Distance to the site's neighbours and change in volume per atom of point defects in crystals that contain vanadium

Listed below are 9 point defects in crystals that contain vanadium together with their distance to the site's neighbours and change in volume per atom, as obtained from calculations with PBE in the unnamed code.

\begin{tabular}{lrrrr}
\hline
crystal & crystal structure & defect & mean distance to neighbours (Å) & change in volume (\%) \\
\hline
TaV4Cr & F-43m & Mo-doped, cell of 24 atoms & 2.92 & -0.687 \\
V2In2S3O3 & C2 & 11.1\% Cl & 2.81 & 1.723 \\
VPt3 & Cu3Au type & Ta-doped, cell of 32 atoms & 2.79 & 0.930 \\
VNiPt & Imm2 & 11.1\% Li & 2.67 & 0.240 \\
V2MnFe & P4/mmm & 25\% Cr & 2.49 & 0.067 \\
VCu3S4 & P-43m & Ti-doped, cell of 32 atoms & 2.28 & 1.139 \\
Nb3VC2 & P3m1 & 25\% N & 2.16 & -0.758 \\
Nb4V2C3 & C2/m & 25\% W & 2.12 & 0.758 \\
VS2O8 & R3 & F-doped, cell of 33 atoms & 1.68 & 1.982 \\
\hline
\end{tabular}

The distance to the site's neighbours ranges from 1.68 Å for F-doped VS2O8 to 2.92 Å for Mo-doped TaV4Cr. Comparing the columns for distance to the site's neighbours and change in volume per atom reveals no consistent trend. A similar distance to the site's neighbours does not imply a similar change in volume per atom. For Nb3VC2 with 25% N and Nb4V2C3 with 25% W, the distance to the site's neighbours is 2.16 Å and 2.12 Å, respectively, while the change in volume per atom is -0.758 % and 0.758 %.